# Calculated band gaps of crystals of space group P31m

The table below lists the band gaps of 15 crystals of space group P31m, as calculated with PBE in CP2K. The crystal structures had been relaxed with PBEsol before these calculations were made. The column of mean atomic mass followed from the formula alone and was not part of the calculated results.

\begin{tabular}{lrr}
\hline
crystal & mean atomic mass (u) & band gap (eV) \\
\hline
Pt6Si2Ge & 144 & 0.0 \\
Ga6AsN5 & 47 & 1.0 \\
In6PN5 & 66 & 0.0 \\
Ga3InBi2N6 & 69 & 0.0 \\
Cs4Au6S5 & 125 & 2.3 \\
Ga3InSb2N6 & 54 & 0.0 \\
B6PN5 & 14 & 3.6 \\
Al2Ga3InN6 & 38 & 2.2 \\
Cd3Hg3TeSe2S3 & 110 & 0.0 \\
ScAl3In2N6 & 37 & 2.2 \\
In6SbAs3P2 & 91 & 0.0 \\
Al3Ga2BN6 & 26 & 3.4 \\
Al6SbAs3P2 & 48 & 1.7 \\
YSc3Ga3In2N9 & 44 & 1.9 \\
Sc2Ga3InN6 & 41 & 2.0 \\
\hline
\end{tabular}

The band gap and the mean atomic mass generally moved in opposite directions: a larger band gap mostly went with a lower mean atomic mass. This tendency did not hold for Cs4Au6S5 and Ga6AsN5. Although Cs4Au6S5 had the larger band gap (2.3 eV against 1.0 eV), its mean atomic mass of 125 u was higher than the 47 u of Ga6AsN5. Splitting the table gave a mean band gap of 2.4 eV for the 4 crystals that contain aluminium and of 1.0 eV for the others.

It is known that PBE tends to give band gaps below the measured values. The calculations said nothing about whether all of these crystals could be made. Several of them had only been proposed on paper.